This table covers 9 crystals that contain barium. For each it gives minimum direct gap and effective hole mass, as calculated with LDA using Quantum ESPRESSO 7.5. All calculations start from structures relaxed with PBEsol.

```
crystal,minimum direct gap (eV),hole mass (mₑ)
BaHf2PbO6 (Amm2),3.868,0.8
Ba3Nb2PbO9 (P-3m1),2.135,0.6
BaO2 (I4/mmm),2.034,2.8
Ba2ScNbO6 (Amm2),1.494,1.6
Ba3SrTa2O9 (P-3m1),3.457,1.6
Ba2LaNbO6 (C2/m),3.228,1.5
Ba2IN (R-3m),0.983,1.4
BaZrAl2O6 (P2_1/m),2.574,1.5
BaTi2PbO6 (I4mm),2.004,0.9
```

At 3.868 eV, the minimum direct gap of BaHf2PbO6 is the largest here. The minimum direct gap of Ba2IN, 0.983 eV, is the smallest. Knowing the effective hole mass of a crystal here says little about its minimum direct gap.